# Calculated ionisation energy, minimum direct gap and electron affinity for films with (010) faces

The table below lists the ionisation energy, minimum direct gap and electron affinity of 11 films with (010) faces, all calculated with AM05 in SIESTA. The geometries used here were relaxed with PBE first.

| crystal | crystal structure | film | ionisation energy (eV) | minimum direct gap (eV) | electron affinity (eV) |
|---|---|---|---|---|---|
| Ga2S3(010) | Cc | 9.8 Å | 5.93 | 1.9 | 4.07 |
| Li2PdO2(010) | Immm | 5.7 Å | 4.17 | 1.2 | 3.31 |
| Ga3SbAs2(010) | Imm2 | 12.5 Å | 4.50 | 0.6 | 3.86 |
| Al2GaAs2P(010) | Imm2 | 12.0 Å | 5.14 | 1.7 | 4.01 |
| Ba2LaNbO6(010) | C2/m | 9.2 Å | 4.76 | 2.3 | 2.41 |
| Sc2AlIn2N5(010) | Imm2 | 6.9 Å | 4.03 | 1.0 | 3.13 |
| AlGaIn2N4(010) | Cm | 6.7 Å | 5.34 | 1.1 | 4.25 |
| La2YSc2InN6(010) | – | 7 Å, La at the surface | 1.55 | 0.3 | 1.23 |
| HfO2(010) | P2_1/c | 7.8 Å | 3.55 | 2.3 | 1.21 |
| NaAlO2(010) | Pna2_1 | 3.5 Å | 5.24 | 2.7 | 2.50 |
| Ga3AlAs4(010) | Cm | 8.2 Å | 4.96 | 1.4 | 3.79 |

Ionisation energy and electron affinity tend to move together here. The crystals with a higher ionisation energy mostly show a larger electron affinity. Compare NaAlO2(010) and Ga3SbAs2(010): NaAlO2(010) has an ionisation energy of 5.24 eV and Ga3SbAs2(010) one of 4.50 eV, so NaAlO2(010) has the higher ionisation energy. Its electron affinity is smaller, though: 2.50 eV for NaAlO2(010), 3.86 eV for Ga3SbAs2(010). The ionisation energy hardly differs between AlGaIn2N4(010) (5.34 eV) and NaAlO2(010) (5.24 eV), yet the electron affinity does: 4.25 eV against 2.50 eV.